Calculated maximum shift of a host atom and outward shift of the neighbours for carbon vacancies

The 7 carbon vacancies in this table are compared by maximum shift of a host atom and outward shift of the neighbours. The calculations used GFN1-xTB and were run in tblite.

```
crystal  crystal structure                                              defect  max. shift of a host atom (Å)  mean outward shift of neighbours (Å)
SiGe4C                P3m1                         C vacancy, cell of 23 atoms                           0.85                                −0.849
GeC7                 P-43m  C vacancy (next to 3 C and 1 Ge), cell of 31 atoms                           0.82                                −0.079
Si3GeC4               P3m1           C vacancy (site 4 of 4), cell of 31 atoms                           0.52                                −0.161
Si5SnC6                 Pm           C vacancy (site 5 of 6), cell of 23 atoms                           0.31                                −0.173
Ge7C                 P-43m                         C vacancy, cell of 31 atoms                           0.11                                 0.115
C                  diamond                         C vacancy, cell of 53 atoms                           0.08                                 0.075
VC               rock salt                         C vacancy, cell of 31 atoms                           0.06                                −0.057
```

With some exceptions, the crystals with larger outward shifts of the neighbours are those with smaller maximum shifts of a host atom. Compare the C vacancy in GeC7 (outward shift of the neighbours −0.079 Å, maximum shift of a host atom 0.82 Å) with the C vacancy in Si5SnC6 (outward shift of the neighbours −0.173 Å, maximum shift of a host atom 0.31 Å). The outward shift of the neighbours is larger for the C vacancy in GeC7, but the maximum shift of a host atom is larger, contrary to the tendency. The C vacancy in Ge7C has the largest outward shift of the neighbours in the table (0.115 Å). The smallest outward shift of the neighbours is found for the C vacancy in SiGe4C (−0.849 Å).